## Calculated elastic constant C44, elastic constant C11, volume per atom and density of crystals of three elements

The table below lists the calculated elastic constant C44, elastic constant C11, volume per atom and density of 13 crystals of three elements. All values were obtained with MACE-MPA-0 in MACE 0.3.16.

```
crystal    structure  C44 (GPa)  C11 (GPa)  volume per atom (Å³)  density (g/cm³)
ScAlO3           R3c      101.5      367.7                10.020              4.0
V2CrFe       Heusler       92.0      392.1                12.100              7.2
Al4Ni3Pt          R3       79.5      260.2                13.005              7.6
TaNiSi2       P4/mmm       79.0      201.2                13.390              9.2
NiMoSi2       P4/mmm       76.5      301.6                12.642              6.9
Ti2AlN3       P6_3mc       65.8      295.0                11.466              4.0
LiAlO2      P4_12_12       62.6      138.2                10.933              2.5
Nb6ZnSn         Pm-3       52.2      194.6                18.206              8.5
Co3Ni4Si4       P3m1       50.9      326.5                11.435              6.9
MgBe3O4         P3m1       50.5      283.4                 8.288              2.9
TiFeO3           R32       25.6      207.8                11.014              4.6
Ga4InAs5         R3m       23.5      101.1                24.864              5.1
MnPtTe2        P-3m1        6.1       70.4                22.880              9.2
```

As a rule, though not without exceptions, a higher elastic constant C11 goes along with a higher elastic constant C44 in this set. An exception is Co3Ni4Si4: its elastic constant C11 is higher than that of TaNiSi2 (326.5 GPa against 201.2 GPa), yet its elastic constant C44 is lower (50.9 GPa against 79.0 GPa).

Of all the entries, ScAlO3 reaches the highest elastic constant C44, 101.5 GPa, whereas MnPtTe2 shows the lowest, 6.1 GPa. The 4 crystals that contain aluminium have a mean elastic constant C44 of 77.3 GPa, while the others average 50.7 GPa.